Here you find 7 crystals of space group R3m with their effective electron mass, minimum direct gap and density, all calculated with LDA using ABINIT.

| crystal | electron mass (mₑ) | minimum direct gap (eV) | density (g/cm³) |
|---|---|---|---|
| BN | 0.494 | 4.62 | 2.38 |
| AlBN2 | 0.402 | 3.76 | 3.44 |
| Al2AsP | 0.310 | 2.12 | 3.15 |
| MgZnO2 | 0.257 | 1.79 | 4.44 |
| GaAlN2 | 0.253 | 2.84 | 4.88 |
| MgZnSe2 | 0.122 | 1.57 | 4.40 |
| MgZnTe2 | 0.108 | 1.31 | 4.85 |

No crystal in the table has an effective electron mass above that of BN (0.494 mₑ) or below that of MgZnTe2 (0.108 mₑ). A larger minimum direct gap tends to come with a larger effective electron mass here, although the pattern is not strict. There are exceptions, such as GaAlN2 and Al2AsP: GaAlN2 has the larger minimum direct gap (2.84 eV against 2.12 eV), yet its effective electron mass is smaller (0.253 mₑ against 0.310 mₑ). I split the table into the 3 crystals that contain zinc and the remaining ones. Their mean effective electron masses are 0.162 mₑ and 0.365 mₑ. Because LDA usually underestimates volumes slightly, the densities it gives are usually slightly too high.